For this table we calculated the minimum direct gaps of 13 crystals of space group I4/mmm, using HSE06@PBE as implemented in GPAW. We started from structures that had been relaxed with r2SCAN. The mean atomic mass column needs no calculation of its own, since the formula fixes it.

| crystal | mean atomic mass (u) | minimum direct gap (eV) |
|---|---|---|
| K2MgF4 | 25 | 9.1 |
| SiO2 | 20 | 7.2 |
| Sr2ZrO4 | 47 | 5.3 |
| Rb2CaH4 | 31 | 4.5 |
| La2MgO4 | 52 | 4.4 |
| NaAgS | 54 | 3.5 |
| Cs2CdSnBr2Cl4 | 80 | 3.1 |
| Ca4As2O | 47 | 2.4 |
| Ca4Bi2O | 85 | 1.9 |
| Ca2ZnP2 | 41 | 1.9 |
| CsAuCl3 | 87 | 1.4 |
| Ag4WO4 | 75 | 1.2 |
| Cs2GeSnBr2Cl4 | 76 | 1.1 |

Crystals with a larger minimum direct gap tend to have a lower mean atomic mass, though not in every case. One exception is NaAgS. Its minimum direct gap is larger than that of Ca2ZnP2 (3.5 eV against 1.9 eV), yet its mean atomic mass is higher (54 u against 41 u). At the upper end of the minimum direct gap range is K2MgF4, with 9.1 eV. At the lower end is Cs2GeSnBr2Cl4, with 1.1 eV. The mean minimum direct gap is 1.9 eV for the 3 crystals that contain chlorine and 4.1 eV for all the others.